# Crystals of space group Pmm2 that contain nitrogen compared by formation energy, density and lattice parameter a

What follows is a table of formation energy, density and lattice parameter a for 10 crystals of space group Pmm2 that contain nitrogen, all of it calculated with PBE in CP2K.

```
crystal       formation energy (eV/atom)  density (g/cm³)   a (Å)
Zr2HfTiN4                        -1.7285              8.4  3.1326
HfTiTa2N4                        -1.4610             12.6  3.0036
Ta3NbN4                          -1.2721             13.2  2.9453
TiWN2                            -1.1076             10.9  2.7932
Zr2TeN                           -0.8819              7.2  3.3028
VMoN2                            -0.7708              7.7  2.7500
YScIn2N4                         -0.7646              6.6  3.3624
Ti2WMoCN                         -0.6152              8.8  4.2137
AlGaPN                           -0.4886              3.8  3.5086
AlGa2InAs2N2                     -0.1530              5.2  3.6604
```

The formation energy and the density largely move against each other: the higher the one, the lower the other, as a rule. The tendency does not hold for Ti2WMoCN compared with Zr2TeN. Although the formation energy of Ti2WMoCN is higher (-0.6152 eV/atom against -0.8819 eV/atom), its density, 8.8 g/cm³, is higher than the 7.2 g/cm³ of Zr2TeN. On average, the density is 10.2 g/cm³ for the 4 crystals that contain titanium and 7.3 g/cm³ for the rest. Ta3NbN4 has the highest density here (13.2 g/cm³), while AlGaPN sits at the other end with 3.8 g/cm³.

With PBE, volumes usually come out slightly larger than measured ones, which makes the densities slightly too low.